**Calculated volume per atom and density for crystals with the zinc-blende structure**

Below are 6 crystals with the zinc-blende structure. For each, the table gives volume per atom and density as calculated with PBE+D3(BJ)+SOC in SIESTA 5.4.2.

```json
[
  {"crystal": "InAs", "volume per atom (Å³)": 29.10, "density (g/cm³)": 5.4},
  {"crystal": "BeTe", "volume per atom (Å³)": 22.09, "density (g/cm³)": 5.1},
  {"crystal": "BeSe", "volume per atom (Å³)": 16.99, "density (g/cm³)": 4.3},
  {"crystal": "InN", "volume per atom (Å³)": 16.11, "density (g/cm³)": 6.6},
  {"crystal": "GaN", "volume per atom (Å³)": 11.64, "density (g/cm³)": 6.0},
  {"crystal": "AlN", "volume per atom (Å³)": 10.50, "density (g/cm³)": 3.2}
]
```

There is no clear link between density and volume per atom here. Mean atomic mass over volume per atom gives the density. The factor 1.6605 converts u/Å³ to g/cm³.